**Band gap and formation energy of crystals that contain gallium from calculation**

Using ABINIT, we computed the band gap and formation energy of 12 crystals that contain gallium at the PBEsol level. The results are listed in the table. The mean atomic mass is included for reference and is fixed by the formula, independent of the calculations. Band gaps from PBEsol are generally smaller than measured gaps, and the values here should be read accordingly.

```
crystal,mean atomic mass (u),band gap (eV),formation energy (eV/atom)
GaAl3N4 (Cm),25.8,3.427,-1.2906
TiAl2GaO6 (R3),26.8,0.000,-2.6968
ScAl3Ga2N6 (Cm),29.1,3.132,-1.2432
GaAlN2 (F-43m),31.2,2.712,-1.0536
Sc5GaN6 (P-6m2),31.5,0.939,-1.6784
GaN (NiAs type),41.9,1.189,-0.0574
ScAlGa2P4 (I2_12_12_1),41.9,1.270,-0.5291
AlGaIn2Se6 (P-6m2),80.0,0.000,-0.4598
Ga2In4Sb3P3 (P3m1),88.1,0.000,-0.1315
GaSb (CsCl type),95.7,0.000,0.1153
Ga2CdTe4 (I-4),108.9,1.098,-0.3270
Ga2InBi2P (I-4m2),117.2,0.000,0.0304
```

The highest formation energy in the table belongs to GaSb (0.1153 eV/atom) and the lowest formation energy to TiAl2GaO6 (−2.6968 eV/atom). For the majority of entries, a crystal whose formation energy is higher than that of another also has a higher mean atomic mass.

This trend is not without exceptions. ScAl3Ga2N6 has a higher formation energy than Sc5GaN6 (−1.2432 eV/atom against −1.6784 eV/atom), yet its mean atomic mass is lower (29.1 u against 31.5 u). Separating the 6 crystals that contain aluminium from the rest gives mean values of the formation energy of −1.2122 eV/atom and −0.3414 eV/atom, respectively.